# Calculated density of states near the Fermi level and net spin moment per atom of crystals that contain nickel

The following values of density of states near the Fermi level and net spin moment per atom were computed for 12 crystals that contain nickel. All calculations were performed with PBEsol in VASP 6.6.1.

| crystal | DOS within 0.2 eV of the Fermi level (states/eV per atom) | net moment per atom (μB) |
|---|---|---|
| CoNi2Rh (Heusler) | 1.75 | 0.9 |
| NiPd2Rh (Pmm2) | 1.72 | 0.4 |
| Ni4Pd (R-3m) | 1.65 | 0.6 |
| Ni8AsC (P4/mmm) | 1.42 | 0.2 |
| CoNi2Pd2 (R3m) | 1.34 | 0.7 |
| CoNiPd2 (Cm) | 1.15 | 0.8 |
| InNi3 (P6_3/mmc) | 1.13 | 0.1 |
| Fe3NiPt (P4mm) | 0.87 | 1.8 |
| FeCo4Ni3 (P-4m2) | 0.86 | 1.4 |
| Co3NiCu3Ag (P-6m2) | 0.84 | 0.7 |
| Al5Ni2IrRu (Pmm2) | 0.73 | 0.1 |
| MnNiSi (P6_3/mmc) | 0.60 | 0.8 |

The net spin moment per atom and the density of states near the Fermi level appear to vary independently of each other in this set.